This page gathers change in volume per atom, substitution energy and distance to the site's neighbours for 10 point defects in crystals that contain oxygen. None of these numbers are measured. They come from PBEsol calculations run in the unnamed plane-wave code.

```json
[
  {"crystal": "Mg2Sc6O", "crystal structure": "Fm-3m", "defect": "Li-doped, cell of 36 atoms", "change in volume (%)": -0.329, "substitution energy (eV)": 0.851, "mean distance to neighbours (Å)": 3.1730},
  {"crystal": "Ba2IrO4", "crystal structure": "I4/mmm", "defect": "Se-doped, cell of 35 atoms", "change in volume (%)": 3.972, "substitution energy (eV)": 2.980, "mean distance to neighbours (Å)": 2.4049},
  {"crystal": "HfSiO4", "crystal structure": "I4_1/amd", "defect": "Cu-doped, cell of 48 atoms", "change in volume (%)": -0.395, "substitution energy (eV)": 13.361, "mean distance to neighbours (Å)": 2.2321},
  {"crystal": "KZn2BBr2O3", "crystal structure": "R32", "defect": "Cd-doped, cell of 63 atoms", "change in volume (%)": 1.036, "substitution energy (eV)": 0.799, "mean distance to neighbours (Å)": 2.1584},
  {"crystal": "SrCu2O3", "crystal structure": "Cmmm", "defect": "Ag-doped, cell of 36 atoms", "change in volume (%)": 1.301, "substitution energy (eV)": 1.267, "mean distance to neighbours (Å)": 2.0838},
  {"crystal": "Bi2SeO2", "crystal structure": "I4/mmm", "defect": "Mo-doped, cell of 25 atoms", "change in volume (%)": -1.128, "substitution energy (eV)": 1.307, "mean distance to neighbours (Å)": 2.0319},
  {"crystal": "In2Si2O7", "crystal structure": "Fd-3m", "defect": "Sb-doped, cell of 44 atoms", "change in volume (%)": 4.194, "substitution energy (eV)": 5.569, "mean distance to neighbours (Å)": 1.9765},
  {"crystal": "CoPtO2", "crystal structure": "R-3m", "defect": "Cu-doped, cell of 28 atoms", "change in volume (%)": -0.660, "substitution energy (eV)": 0.170, "mean distance to neighbours (Å)": 1.9548},
  {"crystal": "TiSiO4", "crystal structure": "C2", "defect": "Nb-doped, cell of 36 atoms", "change in volume (%)": 0.492, "substitution energy (eV)": 2.726, "mean distance to neighbours (Å)": 1.8777},
  {"crystal": "MgMoO4", "crystal structure": "C2/m", "defect": "Ta-doped, cell of 24 atoms", "change in volume (%)": 0.866, "substitution energy (eV)": 0.146, "mean distance to neighbours (Å)": 1.8488}
]
```

Among these crystals, Sb-doped In2Si2O7 has the largest change in volume per atom (4.194 %) and Mo-doped Bi2SeO2 the smallest (-1.128 %). Sorting by substitution energy does not bring any clear order into change in volume per atom for this set. The defect energies are for neutral defects, with atoms exchanged with the pure elements.